The table below has 17 crystals that contain germanium in it. The columns are Fermi velocity and volume per atom. None of it is measured. It all comes from PBE runs in Quantum ESPRESSO.

| crystal | structure | mean Fermi velocity (×10⁵ m/s) | volume per atom (Å³) |
|---|---|---|---|
| GeSb | rock salt | 14.0 | 24.657 |
| SiGe2 | fluorite | 11.1 | 20.040 |
| GeC | WC type | 9.9 | 11.361 |
| PdGe | zinc blende | 8.8 | 22.422 |
| HfGeN2 | P4/mmm | 7.0 | 11.988 |
| NiGe | CsCl type | 6.3 | 13.169 |
| GeSn2C | Pmm2 | 6.3 | 22.544 |
| PtGe2 | I4/mmm | 6.2 | 17.577 |
| GeSnPbC | Pmm2 | 6.0 | 24.490 |
| HfGe | rock salt | 4.9 | 20.121 |
| ZrSiGeC | R3m | 4.9 | 18.867 |
| GePb2C | P-4m2 | 4.2 | 25.974 |
| ZrHfGe2 | P4/mmm | 4.1 | 20.299 |
| MoGe2 | I4/mmm | 3.9 | 15.355 |
| ZrGe2Sn | P-4m2 | 3.5 | 30.109 |
| Ti2SiGe | Immm | 3.3 | 15.448 |
| VFeIrGe | F-43m | 1.9 | 13.327 |

Which crystal has the highest Fermi velocity? That's GeSb, at 14.0 ×10⁵ m/s. The lowest belongs to VFeIrGe, at 1.9 ×10⁵ m/s. Sort by the volume per atom and look at the Fermi velocity. It jumps around. No clear relation. Compare SiGe2 and ZrHfGe2. The volume per atom is almost the same, 20.040 Å³ and 20.299 Å³. The Fermi velocity isn't: 11.1 ×10⁵ m/s against 4.1 ×10⁵ m/s. PBE usually gives volumes slightly larger than measured. So its densities come out slightly too low. Calculations like these do not show if all these crystals can be made. Some of them exist only on paper.